### Formation energy and effective electron mass for a set of crystals that contain oxygen

Calculated formation energy and effective electron mass are given for 13 crystals that contain oxygen, using PBEsol as implemented in the unnamed plane-wave code. Unlike the other columns, the mean atomic mass comes from the formula alone.

```
crystal,structure,formation energy (eV/atom),electron mass (mₑ),mean atomic mass (u)
MgZnCd2O4,Amm2,-1.512,0.10,47.31
SnO2,rutile,-1.739,0.18,50.24
HfGe5N4O6,Cm,-1.144,0.25,43.35
PbZrO3,cubic perovskite,-2.481,0.27,69.28
SiSn3O8,C2,-1.849,0.28,42.68
Ag2PbO2,I4_1/amd,-0.376,0.29,90.99
Li2WSnO6,P4/m,-1.962,0.39,41.24
MgSiO3,P2_1/c,-2.882,0.42,20.08
BaSrZn2S2O2,Amm2,-1.853,0.42,56.48
Y2CdSiO6,R-3,-2.823,0.46,41.43
YSc2AlO6,P-6m2,-3.277,0.62,30.18
KLaZr2O6,Amm2,-3.262,0.72,45.64
ZrHf2GeO8,Amm2,-2.959,0.73,54.07
```

The largest effective electron mass in the table belongs to ZrHf2GeO8 (0.73 mₑ), the smallest to MgZnCd2O4 (0.10 mₑ). Crystals with a higher formation energy tend to have a smaller effective electron mass. This does not hold for Ag2PbO2 and SnO2: Ag2PbO2 has the higher formation energy (−0.376 eV/atom against −1.739 eV/atom), but its effective electron mass is larger (0.29 mₑ against 0.18 mₑ).